## Calculated densities of states near the Fermi level of crystals that contain nitrogen

This table gives the densities of states near the Fermi level of 15 crystals that contain nitrogen as calculated with PBEsol in CP2K. The structures used here had been relaxed beforehand with a different method, r2SCAN. Mean atomic masses were worked out from the formulas and do not depend on the method of calculation.

```
crystal,structure,mean atomic mass (u),DOS within 0.2 eV of the Fermi level (states/eV per atom)
Zr4HfC2N3,I4/mmm,60.9,0.260
Hf2Ti2C3N,R-3m,62.8,0.238
InN,rock salt,64.4,0.014
Ta2CN,Cmc2_1,97.0,0.513
TaN,WC type,97.5,0.033
ZrTi2CN2,I4/mmm,37.8,0.386
Ba2VAsN4,P4mm,57.1,0.187
ZrTi2NbN4,P4/mmm,42.0,0.397
Mo2N,P-31m,68.6,0.605
TiTaNb2N4,P3m1,58.8,0.262
Ta2RuN3,P-6,84.2,0.666
Hf2TeN2,P-3m1,102.5,0.118
HfTaVN3,P-6,75.4,0.343
Hf2NbVN4,Cm,69.6,0.251
TaNbVN3,Amm2,61.1,0.145
```

Between the mean atomic mass and the density of states near the Fermi level, no consistent trend can be seen here. Ta2CN and TaN sit almost level in mean atomic mass (97.0 u and 97.5 u), while their density of states near the Fermi level values, 0.513 states/eV per atom and 0.033 states/eV per atom, are well apart.